## The work function and density of states near the Fermi level of films that contain tungsten

The table below lists the work function and density of states near the Fermi level of 8 films that contain tungsten, calculated with optB88-vdW in CP2K 2026.2. Structural relaxation had been carried out beforehand with PBEsol, and the resulting structures were used without further change.

```
crystal       crystal structure    film  work function (eV)  DOS within 0.2 eV of the Fermi level (states/eV per atom)
ZrWC2(11-20)              P-6m2   9.1 Å               3.663                                                       0.62
TiWSi4(110)                F222   4.0 Å               4.322                                                       0.49
W2MoSi6(110)             I4/mmm   6.8 Å               4.473                                                       0.65
W3Mo4(110)                 C2/m  12.9 Å               4.589                                                       0.74
WMoSi4(110)              P4/mmm   4.5 Å               4.594                                                       0.69
WSi2(001)                I4/mmm   7.8 Å               4.726                                                       0.58
W3Mo2(010)                 Fmmm   8.9 Å               4.892                                                       0.84
Ta2W3Mo(010)               Cmm2   6.8 Å               5.043                                                       0.89
```

In most cases, a higher density of states near the Fermi level is accompanied by a larger work function. Compared with WSi2(001), W2MoSi6(110) has the higher density of states near the Fermi level (0.65 states/eV per atom against 0.58 states/eV per atom) and nevertheless the smaller work function (4.473 eV against 4.726 eV), contrary to the tendency. Averaged over the 5 crystals that contain molybdenum, the work function is 4.718 eV. For the others, the mean is 4.237 eV.